**A data brief on crystals of space group P3m1: mean nearest-neighbour distance, effective hole mass, minimum optical phonon frequency and density**

This brief collects calculated values of mean nearest-neighbour distance, effective hole mass, minimum optical phonon frequency and density for 14 crystals of space group P3m1. All calculations were done with PBE+D3(BJ) in VASP.

| crystal | mean nearest-neighbour distance (Å) | hole mass (mₑ) | min. optical phonon at Γ (cm⁻¹) | density (g/cm³) |
|---|---|---|---|---|
| SiPbN2 | 1.8867 | 0.43 | 120 | 7.291 |
| GaAlP2 | 2.3565 | 0.33 | 86 | 3.258 |
| TiPBr | 2.4826 | 1.21 | 119 | 4.239 |
| GaIn3S4 | 2.4886 | 0.29 | 23 | 4.490 |
| Zn2BrCl3 | 2.5009 | 0.81 | 19 | 3.961 |
| CuSbPCl | 2.5451 | 0.65 | 40 | 5.120 |
| Ga3InTeSe3 | 2.5455 | 0.13 | 17 | 5.296 |
| W4TeSe7 | 2.5533 | 1.19 | 18 | 9.614 |
| Hf3Se2S4 | 2.5645 | 0.30 | 20 | 6.764 |
| WMoTe2Se2 | 2.6006 | 1.05 | 30 | 8.741 |
| Sn3SeS5 | 2.6019 | 0.55 | 23 | 4.773 |
| HfSn3Se6S2 | 2.6680 | 0.54 | 18 | 6.036 |
| AgSbBr4 | 2.7708 | 1.10 | 22 | 4.901 |
| Sr2I3Br | 3.2064 | 0.76 | 20 | 4.150 |

No clear trend links the mean nearest-neighbour distance to the effective hole mass in the data shown. The effective hole mass ranges from 0.13 mₑ for Ga3InTeSe3 to 1.21 mₑ for TiPBr.

A similar mean nearest-neighbour distance does not mean a similar effective hole mass. For W4TeSe7 and Hf3Se2S4, the mean nearest-neighbour distance is 2.5533 Å and 2.5645 Å, while the effective hole mass is 1.19 mₑ and 0.30 mₑ. Taking only the 3 crystals that contain gallium, the effective hole mass averages 0.25 mₑ. The remaining crystals average 0.78 mₑ.